The table below lists the maximum zone-centre phonon frequency without LO shift, Debye temperature, shear modulus and Grüneisen parameter of 14 crystals of two elements, which I calculated with PET-OMAD-S in UPET.

```
crystal     structure  max. phonon at Γ, no LO shift (cm⁻¹)  elastic Debye temperature (K)  shear modulus (GPa)  Grüneisen parameter at 300 K
SiPb2        fluorite                                   156                             89                    5                         1.961
Au2Bi     cubic Laves                                   188                            154                   25                         3.529
LiHg        CsCl type                                   281                            167                   17                         2.007
AlSb         wurtzite                                   318                            271                   27                         0.110
ZrOs2        P6_3/mmc                                   241                            288                   76                         1.982
GeO2            I-42d                                   890                            307                   20                         0.043
BaSi2       CdI2 type                                   413                            316                   34                         1.018
TaPt           P4/mmm                                   160                            327                  121                         2.153
Ru2P     antifluorite                                   379                            362                   63                         1.887
Al2Cu            Cmcm                                   345                            373                   33                         2.419
VZn3       Cu3Au type                                   276                            417                   68                         1.485
BeSe      zinc blende                                   507                            442                   51                         0.831
VPd            P4/mmm                                   245                            485                  117                         2.074
Al3Ni2          P-3m1                                   375                            587                   88                         1.616
```

As a rough rule, the higher the shear modulus, the higher the Debye temperature, with some exceptions. Not every pair fits. For ZrOs2 and Al2Cu the shear modulus is 76 GPa and 33 GPa, the Debye temperature 288 K and 373 K, so ZrOs2 has the lower Debye temperature in spite of its higher shear modulus. Another exception I want to point out is TaPt against BeSe: TaPt has the higher shear modulus (121 GPa versus 51 GPa), but its Debye temperature of 327 K is lower than the 442 K of BeSe. I find the highest Debye temperature for Al3Ni2, at 587 K, and the lowest for SiPb2, at 89 K.